## Calculated electron affinity, ionisation energy and minimum direct gap of films that contain silicon

For 9 films that contain silicon, the electron affinity, ionisation energy and minimum direct gap were calculated with LDA, using SIESTA. The values are collected below. Before these calculations, the structures had been relaxed with PBEsol.

```
crystal            crystal structure                     film  electron affinity (eV)  ionisation energy (eV)  minimum direct gap (eV)
MgSiN2(110)                        –  10 Å, Mg at the surface                    2.74                    5.45                     2.89
TiSiC2(11-20)                    R3m                    6.3 Å                    3.53                    4.23                     0.81
SiGe3(100)                     P-4m2          9.9 Å, H-capped                    3.47                    4.47                     1.00
Si3Ge(11-20)                    P3m1          3.9 Å, H-capped                    2.81                    5.66                     3.11
Si5Ge(100)                     I-4m2          5.8 Å, H-capped                    3.46                    4.87                     1.41
MgSiO3(100)                     C2/m                   20.7 Å                    3.66                    6.78                     3.15
Ca2Si2As3Br3(010)                 Cm                    8.2 Å                    4.39                    5.51                     1.12
Mg2BeSi3N6(110)                    –  10 Å, Be at the surface                    3.89                    6.54                     2.77
SiGeN2O(010)                      Cc                    5.6 Å                    4.49                    6.55                     2.13
```

- As a tendency, the crystals with the larger minimum direct gaps are also those with the higher ionisation energies, with some exceptions.
- MgSiN2(110) and SiGeN2O(010) go the other way. Although the minimum direct gap of MgSiN2(110) is larger (2.89 eV versus 2.13 eV), its ionisation energy of 5.45 eV is lower than the 6.55 eV found for SiGeN2O(010).
- Of the crystals in the table, MgSiO3(100) has the largest minimum direct gap, 3.15 eV, and TiSiC2(11-20) the smallest, 0.81 eV.